# Crystals of space group Pnma and their calculated band gap and effective electron mass

In the table below are the band gap and effective electron mass of 6 crystals of space group Pnma. These values were not taken from elsewhere but calculated by us with PBEsol in GPAW 26.7.0. We list the mean atomic mass only for reference, since it follows from the chemical formula and not from the calculations. Band gaps from PBEsol are, as a rule, smaller than the measured ones.

```
crystal  mean atomic mass (u)  band gap (eV)  electron mass (mₑ)
SiO2                     20.0            5.4               0.482
InF3                     43.0            3.1               0.360
LuYO3                    62.4            4.2               0.442
BaZrS3                   64.9            0.9               0.268
HfO2                     70.2            4.7               0.608
CsSrBr3                  92.0            4.6               0.339
```

Of all the entries, SiO2 shows the largest band gap, namely 5.4 eV, and BaZrS3 the smallest, namely 0.9 eV. There is a general tendency for the effective electron mass to be larger where the band gap is larger, even if not every crystal follows it. This tendency does not hold everywhere. SiO2 has a larger band gap than HfO2 (5.4 eV against 4.7 eV), yet its effective electron mass of 0.482 mₑ is smaller than the 0.608 mₑ of HfO2. On average, the band gap is 4.8 eV among the 3 crystals that contain oxygen, compared with 2.9 eV among the rest of the table.